For 6 crystals that contain caesium I calculated the formation energy, band gap and effective hole mass with vdW-DF-C09 in SIESTA 5.4.2. The results are in the table that follows.

| crystal | formation energy (eV/atom) | band gap (eV) | hole mass (mₑ) |
|---|---|---|---|
| Cs2ClF (P4/mbm) | −2.662 | 5.16 | 1.22 |
| Cs3Sn2PbBr9 (P-3m1) | −1.734 | 0.55 | 0.05 |
| Cs3SnPb2Br9 (P-3m1) | −1.741 | 0.94 | 0.09 |
| Cs2BrF (P4/mbm) | −2.582 | 4.37 | 0.97 |
| Cs2HgSe (Heusler) | −0.963 | 1.84 | 0.92 |
| Cs2IF (P4/mbm) | −2.459 | 3.40 | 0.70 |

Cs2HgSe has the highest formation energy in the table, at −0.963 eV/atom, and Cs2ClF the lowest formation energy, at −2.662 eV/atom. I see a tendency for the band gap to run against the formation energy: where the formation energy is higher, the band gap is mostly smaller. I find that Cs2HgSe and Cs3Sn2PbBr9 break the tendency. Cs2HgSe has the higher formation energy (−0.963 eV/atom to −1.734 eV/atom), while its band gap, 1.84 eV, is larger than that of Cs3Sn2PbBr9, 0.55 eV. Averaged over the 3 crystals that contain fluorine, the formation energy is −2.568 eV/atom, against −1.479 eV/atom for the rest.